The table below gathers 11 point defects in crystals that contain chromium and gives their change in volume per atom and maximum atomic spin moment, all calculated with PBE in Quantum ESPRESSO 7.5.

```json
[
  {"crystal": "LaCrO3", "crystal structure": "R-3c", "defect": "Co-doped, cell of 30 atoms", "change in volume (%)": -0.9, "max. spin moment of an atom (μB)": 2.2},
  {"crystal": "YCrO4", "crystal structure": "I4_1/a", "defect": "Ca-doped, cell of 24 atoms", "change in volume (%)": 1.0, "max. spin moment of an atom (μB)": 0.6},
  {"crystal": "Cr5Te8", "crystal structure": "P-3m1", "defect": "10% V", "change in volume (%)": -0.4, "max. spin moment of an atom (μB)": 3.1},
  {"crystal": "CrAgSeS", "crystal structure": "R3m", "defect": "P-doped, cell of 28 atoms", "change in volume (%)": -1.5, "max. spin moment of an atom (μB)": 2.7},
  {"crystal": "VCrO3", "crystal structure": "R32", "defect": "Pt-doped, cell of 40 atoms", "change in volume (%)": 1.7, "max. spin moment of an atom (μB)": 2.2},
  {"crystal": "HfCrCN", "crystal structure": "Cm", "defect": "Ge-doped, cell of 32 atoms", "change in volume (%)": 3.4, "max. spin moment of an atom (μB)": 1.9},
  {"crystal": "CrTeC", "crystal structure": "Pmn2_1", "defect": "25% N", "change in volume (%)": 0.5, "max. spin moment of an atom (μB)": 2.2},
  {"crystal": "CrC", "crystal structure": "rock salt", "defect": "V-doped, cell of 32 atoms", "change in volume (%)": 0.2, "max. spin moment of an atom (μB)": 1.3},
  {"crystal": "CrAgO2", "crystal structure": "R-3m", "defect": "Pb-doped, cell of 28 atoms", "change in volume (%)": 2.1, "max. spin moment of an atom (μB)": 2.3},
  {"crystal": "VCrO4", "crystal structure": "Cmcm", "defect": "25% Mo", "change in volume (%)": 2.3, "max. spin moment of an atom (μB)": 2.4},
  {"crystal": "Hf2CrN3", "crystal structure": "P-3m1", "defect": "12.5% Zr", "change in volume (%)": 0.3, "max. spin moment of an atom (μB)": 1.9}
]
```

At one end of the range stands Cr5Te8 with 10% V, whose maximum atomic spin moment of 3.1 μB is the largest here. At the other end is Ca-doped YCrO4, with 0.6 μB. The change in volume per atom and the maximum atomic spin moment show no clear connection in this table.